**Sheets that contain tellurium: calculated electron affinity, band gap and ionisation energy**

Using the unnamed code with PBE+D3(BJ), we computed the electron affinity, band gap and ionisation energy of 19 sheets that contain tellurium, and the table reports the results.

```
crystal                     form  electron affinity (eV)  band gap (eV)  ionisation energy (eV)
Ga3Te2Se            single layer                   3.548          1.561                    5.10
InTe        parallel, Te over Te                   3.970          1.201                    5.17
MnBi2Te4            single layer                   4.048          0.615                    4.66
BiSb5Te9            single layer                   4.188          0.780                    4.97
As2Te3                  3 layers                   4.209          0.530                    4.74
Bi4Sb2Te9           single layer                   4.250          0.864                    5.11
Bi3SbTe6            single layer                   4.262          0.933                    5.19
GaTeCl                  3 layers                   4.285          2.183                    6.47
Sb2Te3                  3 layers                   4.292          0.274                    4.57
Bi2Sb4Te9               2 layers                   4.308          0.457                    4.76
Bi2Te3                  3 layers                   4.446          0.472                    4.92
Bi5SbTe8Se              2 layers                   4.456          0.504                    4.96
Cr2SiGeTe6              2 layers                   4.557          0.327                    4.88
CaAsTe3             single layer                   4.701          0.808                    5.51
Bi4Te3S3            single layer                   4.713          0.996                    5.71
CdMoTeO6            single layer                   4.769          3.299                    8.07
Bi2TeSe2                2 layers                   4.781          0.721                    5.50
ScSbTe3                 2 layers                   4.822          0.340                    5.16
ZrHf2Te2S4          single layer                   5.052          0.422                    5.47
```

Among these crystals, CdMoTeO6 has the highest ionisation energy, 8.07 eV, and Sb2Te3 the lowest, 4.57 eV. A higher ionisation energy is mostly accompanied by a larger band gap in this set, though not in every case.

An example that departs from the trend is Bi2TeSe2. Its ionisation energy of 5.50 eV lies above the 5.10 eV of Ga3Te2Se, yet its band gap is smaller: 0.721 eV against 1.561 eV. Ga3Te2Se and ScSbTe3 have nearly the same ionisation energy, 5.10 eV and 5.16 eV, but clearly different band gaps, 1.561 eV and 0.340 eV.